Table of outward shift of the neighbours, maximum shift of a host atom and defect formation energy for point defects in crystals that contain selenium

Calculated outward shift of the neighbours, maximum shift of a host atom and defect formation energy are given here for 19 point defects in crystals that contain selenium. The method is SevenNet-0+D3(BJ), and the program is SevenNet.

| crystal | crystal structure | defect | mean outward shift of neighbours (Å) | max. shift of a host atom (Å) | defect formation energy (eV) |
|---|---|---|---|---|---|
| WMoSeS3 | P3m1 | Mo-on-W antisite, cell of 24 atoms | 0.00 | 0.009 | -0.12 |
| Sn2Se3S | P3m1 | S-on-Se antisite (site 1 of 3), cell of 24 atoms | -0.01 | 0.048 | -0.20 |
| MgZn4SeS4 | R3m | Se-on-S antisite (site 3 of 4), cell of 30 atoms | 0.08 | 0.086 | 0.39 |
| Ga3InSe3S | P3m1 | Se vacancy (site 1 of 3), cell of 31 atoms | -0.12 | 0.122 | 2.38 |
| WMoSe4 | P-6m2 | Se vacancy (next to 3 W), cell of 23 atoms | -0.03 | 0.135 | 3.14 |
| W2Mo2Se3S5 | Pm | S-on-Mo antisite (next to 5 S and 1 Se), cell of 24 atoms | 0.08 | 0.179 | 4.43 |
| W4Se3S5 | Pm | W vacancy (site 2 of 4), cell of 23 atoms | -0.11 | 0.185 | 3.12 |
| Sc2TeSe2 | – | Se vacancy (6-fold site), sheet, cell of 34 atoms | 0.15 | 0.204 | 4.11 |
| Rb4TiSe4 | P-43m | Rb vacancy, cell of 35 atoms | -0.01 | 0.224 | 2.29 |
| Mo4SeS7 | Pm | Mo vacancy (site 1 of 4), cell of 23 atoms | -0.09 | 0.239 | 5.06 |
| Sb4Se3SI4 | Pm | Se-on-I antisite (site 3 of 4), cell of 24 atoms | -0.24 | 0.241 | 0.98 |
| Sb2SeSI2 | Pmn2_1 | S-on-Sb antisite (3-fold site), cell of 24 atoms | 0.00 | 0.244 | 1.47 |
| Cd4TeSe3 | P-43m | Te-on-Cd antisite, cell of 32 atoms | 0.10 | 0.298 | 1.62 |
| MoSe2 | P6_3/mmc | Se-on-Mo antisite, cell of 24 atoms | 0.18 | 0.385 | 4.82 |
| Ga2In2Se3S | P3m1 | Se vacancy (site 2 of 3), +1% biaxial strain in the (0001) plane, cell of 31 atoms | 0.37 | 0.387 | 2.34 |
| ZrSe2 | CdI2 type | Zr vacancy, cell of 23 atoms | -0.01 | 0.479 | 5.56 |
| CdSe | wurtzite | Se vacancy, cell of 35 atoms | -0.39 | 0.711 | 1.50 |
| MgZnSeS | P3m1 | Se vacancy (site 4 of 4), cell of 47 atoms | -0.21 | 1.114 | 3.84 |
| TiSnSe4 | P3m1 | Sn vacancy, cell of 23 atoms | -0.22 | 1.363 | 2.36 |

The outward shift of the neighbours ranges from -0.39 Å for the Se vacancy in CdSe to 0.37 Å for the Se vacancy in Ga2In2Se3S. In this table the maximum shift of a host atom and the outward shift of the neighbours show no clear relation.